Minimum direct gaps of crystals of space group P3m1

We calculated minimum direct gaps for 9 crystals of space group P3m1. The method was G0W0@PBE, and the program was VASP. The geometries used here were relaxed with PBE+D3(BJ) first. The mean atomic mass is not a result of the calculations. It follows from the formula.

```
crystal,mean atomic mass (u),minimum direct gap (eV)
ZrSnSe2S2,72.00,1.91
GaIn3TeSe3,97.34,0.54
LaAlTe3,109.74,1.03
Sn3SeS5,66.16,1.91
HfSeS,96.51,2.41
LaGaTe3,118.29,0.58
WMoSe3S,91.46,1.83
LaInTe3,127.31,1.00
ZrPbN2,81.61,1.57
```

The minimum direct gap ranges from 0.54 eV for GaIn3TeSe3 to 2.41 eV for HfSeS. The mean atomic mass and the minimum direct gap tend to move in opposite directions. One exception involves HfSeS and ZrPbN2. Of the two, HfSeS has the higher mean atomic mass, 96.51 u to 81.61 u. Its minimum direct gap, at 2.41 eV, is larger than the 1.57 eV of ZrPbN2. LaInTe3 likewise runs against the tendency when compared with GaIn3TeSe3. The mean atomic mass of LaInTe3 is 127.31 u, which is higher than the 97.34 u of GaIn3TeSe3. Its minimum direct gap, however, is 1.00 eV and thus larger than 0.54 eV.